Maximum atomic spin moment and density of states near the Fermi level of point defects in crystals that contain platinum: Calculated Values

For 10 point defects in crystals that contain platinum, the maximum atomic spin moment and density of states near the Fermi level were calculated with PBE using VASP, and the table gives the results. All calculations use structures previously relaxed with PBEsol.

```
crystal      crystal structure                                                defect  max. spin moment of an atom (μB)  DOS within 0.4 eV of the Fermi level (states/eV per atom)
MnNi9Pt2                  Cmmm                          Pt vacancy, cell of 23 atoms                               3.3                                                        1.3
Fe3Ni5PdPt3               Pmmm                                                20% Cu                               3.1                                                        0.9
Fe5Ni4Pt                P4/mmm                                                10% Mn                               3.0                                                        0.9
FeNi6Pt                 P4/mmm  Ni vacancy (next to 8 Ni and 4 Pt), cell of 31 atoms                               2.8                                                        1.2
Fe2NiPt                 P4/mmm                                                25% Co                               2.7                                                        0.8
Ti2VPt                 Heusler                            Zn-doped, cell of 32 atoms                               1.3                                                        1.0
CoPtO2                    R-3m                   Co-on-Pt antisite, cell of 28 atoms                               0.9                                                        0.3
Ni3Pt4                      Cm                                              16.7% Ag                               0.7                                                        1.4
Ni3Pt2Ru                  C2/m                                              16.7% Cu                               0.4                                                        1.4
Co3PtSi4                    R3                                              12.5% Ni                               0.2                                                        0.6
```

In this table, the maximum atomic spin moment and the density of states near the Fermi level show no clear relation. A mean density of states near the Fermi level of 1.1 states/eV per atom holds for the 7 crystals that contain nickel. The remaining ones average 0.6 states/eV per atom.